The table lists the mean nearest-neighbour distance, surface energy and density of states near the Fermi level of 8 films with (10-11) faces, calculated with r2SCAN in the unnamed plane-wave code.

```
crystal,crystal structure,film,mean nearest-neighbour distance (Å),surface energy (J/m²),DOS within 0.2 eV of the Fermi level (states/eV per atom)
VB2(10-11),P6/mmm,7.8 Å,1.8705,2.19,0.33
ZrB2(10-11),P6/mmm,10.8 Å,2.0259,2.95,0.26
Ti2O(10-11),CdI2 type,11.4 Å,2.0923,1.82,0.53
Zr3O2(10-11),R-3c,13.8 Å,2.2078,1.78,0.44
Ta6V7(10-11),R-3m,8.5 Å,2.5767,2.89,1.14
FeSn(10-11),P6/mmm,11.5 Å,2.6112,1.31,0.46
Ag(10-11),P6_3/mmc,9.0 Å,2.8518,1.00,0.29
Sb3Te2(10-11),R-3m,10.9 Å,2.8863,0.26,0.28
```

Sb3Te2(10-11) has the largest mean nearest-neighbour distance in the table, 2.8863 Å, and VB2(10-11) the smallest, 1.8705 Å. Crystals with a larger mean nearest-neighbour distance mostly have a lower surface energy. Compare Ta6V7(10-11) and Ti2O(10-11). The mean nearest-neighbour distance is 2.5767 Å for Ta6V7(10-11) and 2.0923 Å for Ti2O(10-11), and the surface energy is 2.89 J/m² for Ta6V7(10-11) and 1.82 J/m² for Ti2O(10-11). The crystal with the larger mean nearest-neighbour distance thus has the higher surface energy, against the tendency. The mean nearest-neighbour distance of Ta6V7(10-11), 2.5767 Å, is close to that of FeSn(10-11), 2.6112 Å. Their surface energies differ clearly: 2.89 J/m² against 1.31 J/m².